MACE calculations with MACE-MPA-0 gave the minimum optical phonon frequency, formation energy and Young's modulus of the 12 crystals that contain aluminium tabulated below.

```
crystal      structure  min. optical phonon at Γ (cm⁻¹)  formation energy (eV/atom)  Young's modulus (GPa)
Al7Co             Pmmm                             70.0                     -0.0953                  81.84
Al8Bi3Sb3P2       P3m1                             21.5                     -0.1119                  54.88
AlCu9Pt2        P4/mmm                             69.9                     -0.1538                 134.98
AlIn2AsN2         Imm2                             95.4                     -0.2692                  96.85
AlNiCu2          F-43m                            154.9                     -0.2709                 100.11
Al5Ga3Au4        P-42m                             63.8                     -0.3522                  84.01
VAlCo2          P4/mmm                            106.3                     -0.3587                 132.22
Al2Au3Pd3         R-3m                             54.1                     -0.4528                  35.50
Al3InPd2          Fmm2                             81.1                     -0.4859                  88.32
AlNi2Si         P4/mmm                            119.5                     -0.5116                 122.38
ScAl2InN4         P2/m                            127.8                     -0.9553                 318.66
AlInO3              R3                            137.6                     -2.3151                 191.21
```

Where the minimum optical phonon frequency is higher, the Young's modulus is mostly higher as well. Against this, AlIn2AsN2 has a higher minimum optical phonon frequency than AlCu9Pt2 (95.4 cm⁻¹ against 69.9 cm⁻¹) but a lower Young's modulus (96.85 GPa against 134.98 GPa). AlNiCu2 has the highest minimum optical phonon frequency in the table (154.9 cm⁻¹), Al8Bi3Sb3P2 the lowest minimum optical phonon frequency (21.5 cm⁻¹). Whether each of these crystals can be made is not settled by such calculations, and some are known only on paper.